# Table of maximum zone-centre phonon frequency without LO shift and density: crystals of space group C2/m

Below are maximum zone-centre phonon frequency without LO shift and density for 9 crystals of space group C2/m. The values come from PBE+D3(BJ) calculations run in the unnamed code.

| crystal | max. phonon at Γ, no LO shift (cm⁻¹) | density (g/cm³) |
|---|---|---|
| As2Se3 | 240.8 | 5.61 |
| GaInSe2 | 252.5 | 5.80 |
| HfTaSe4 | 244.4 | 8.34 |
| MgZnH4O4 | 3707.4 | 3.25 |
| Sc2Sb2Te3S3 | 285.6 | 5.19 |
| PtSnTe4 | 162.5 | 8.37 |
| Sb4Te3S3 | 243.3 | 5.67 |
| Ti2Cd2P3Cl3 | 367.6 | 4.24 |
| HfPt2Te6 | 174.8 | 9.31 |

The maximum zone-centre phonon frequency without LO shift ranges from 162.5 cm⁻¹ for PtSnTe4 to 3707.4 cm⁻¹ for MgZnH4O4. The table shows a tendency: a higher maximum zone-centre phonon frequency without LO shift goes mostly with a lower density.

Against the trend, GaInSe2 has a higher maximum zone-centre phonon frequency without LO shift than As2Se3, 252.5 cm⁻¹ against 240.8 cm⁻¹, and a density that is higher, 5.80 g/cm³ against 5.61 g/cm³. The maximum zone-centre phonon frequency without LO shift of HfTaSe4 (244.4 cm⁻¹) hardly differs from that of Sb4Te3S3 (243.3 cm⁻¹). Their density, at 8.34 g/cm³ and 5.67 g/cm³, differs a good deal.

Whether every one of these crystals can be made is not shown by such calculations. Some are known only on paper.